# Crystals of space group Fd-3m: minimum direct gaps

Calculations with PBEsol in Quantum ESPRESSO 7.5 give the minimum direct gaps of 7 crystals of space group Fd-3m, collected in the table below. The structures themselves come from an earlier relaxation with PBE. The mean atomic mass is not a result of the calculations. It follows directly from the chemical formula.

| crystal | mean atomic mass (u) | minimum direct gap (eV) |
|---|---|---|
| Nb2Pb2O7 | 65 | 1.2 |
| V2Pb2O7 | 57 | 0.3 |
| SnO2 | 50 | 1.3 |
| Ge3N4 | 39 | 1.9 |
| LiRhO2 | 35 | 1.3 |
| TiO2 | 27 | 3.2 |
| SiO2 | 20 | 5.5 |

As a rule, the minimum direct gap falls as the mean atomic mass rises in this table. The tendency has exceptions, among them Nb2Pb2O7 and V2Pb2O7. Although the mean atomic mass of Nb2Pb2O7 is higher, at 65 u against 57 u, its minimum direct gap is larger: 1.2 eV against 0.3 eV. Looking at minimum direct gap alone, SiO2 leads with 5.5 eV, and V2Pb2O7 trails with 0.3 eV.